Computed values of formation energy, mean nearest-neighbour distance and density for crystals of space group P6_3/mmc

Values of formation energy, mean nearest-neighbour distance and density are given for 7 crystals of space group P6_3/mmc. All were obtained from PET-OMat-S calculations performed with UPET 0.3.1.

```
crystal  formation energy (eV/atom)  mean nearest-neighbour distance (Å)  density (g/cm³)
ScCrC2                       -0.383                                 1.89              4.9
ScAu3                        -0.606                                 2.94             14.2
Cr2AlC                       -0.215                                 2.14              5.3
HfP                          -1.307                                 2.59              9.6
ScWC2                        -0.468                                 2.21              9.4
ScMoC2                       -0.474                                 2.20              6.2
Ti3AlC2                      -0.812                                 2.24              4.2
```

In general, the formation energy is lower where the mean nearest-neighbour distance is larger. ScAu3 and HfP are one exception. ScAu3 has the larger mean nearest-neighbour distance of the two, 2.94 Å compared with 2.59 Å, while its formation energy, -0.606 eV/atom, is higher than that of HfP, -1.307 eV/atom.